# Debye temperature and density of crystals of space group C2/c

What this table holds is the Debye temperature and density of 9 crystals of space group C2/c. None of it is measured: every value comes from MACE-MPA-0 calculations run in MACE.

| crystal | elastic Debye temperature (K) | density (g/cm³) |
|---|---|---|
| LaNbSe4 | 172.4 | 5.57 |
| PtAs2 | 286.7 | 9.29 |
| LiZn2O3 | 489.4 | 5.35 |
| Hf2CrN3 | 435.8 | 11.61 |
| ZrHfTiN3 | 567.9 | 8.83 |
| MgZnSi2O6 | 608.0 | 3.50 |
| Ga2Ge2O7 | 454.1 | 4.78 |
| TaNbH2O6 | 288.0 | 4.68 |
| LaNbS4 | 263.7 | 4.19 |

- Knowing the Debye temperature of a crystal here doesn't tell you much about its density, since the two aren't related in any obvious way.
- The mean Debye temperature is 241.4 K for the 3 crystals that contain niobium and 473.6 K for all the rest.
- If you run down the column, MgZnSi2O6 has the highest Debye temperature at 608.0 K, and LaNbSe4 has the lowest at 172.4 K.